## Crystals of space group P6/mmm and their formation energy, mean nearest-neighbour distance and density

For 17 crystals of space group P6/mmm, the formation energy, mean nearest-neighbour distance and density were calculated with LDA. The calculations were run in VASP 6.6.1, and the results are collected in the table below.

| crystal | formation energy (eV/atom) | mean nearest-neighbour distance (Å) | density (g/cm³) |
|---|---|---|---|
| Cu2W | 0.346 | 2.43 | 13.9 |
| BaAu2 | −0.658 | 2.97 | 11.1 |
| ThSi2 | −0.667 | 2.61 | 8.1 |
| HfSi2 | −0.231 | 2.50 | 8.3 |
| NiGe | −0.298 | 2.41 | 8.1 |
| TeSeO6 | −0.744 | 1.84 | 4.7 |
| AlNi | −0.565 | 2.41 | 5.3 |
| EuGe2 | −0.620 | 2.71 | 7.7 |
| BaC2 | 1.242 | 2.13 | 7.3 |
| TaCo6Ge6 | −0.335 | 2.41 | 10.1 |
| Cs2Zn3N2O | −0.104 | 2.38 | 3.9 |
| K2Zn3TeN2 | −0.279 | 2.29 | 3.7 |
| LaGe2 | −0.701 | 2.76 | 6.9 |
| LaZn5 | −0.311 | 2.66 | 7.7 |
| TiCu2 | −0.136 | 2.43 | 7.8 |
| WSO6 | −1.406 | 1.75 | 5.2 |
| Cs2Zn3SeN2 | −0.260 | 2.39 | 4.3 |

Knowing the formation energy of a crystal in this table says little about its mean nearest-neighbour distance.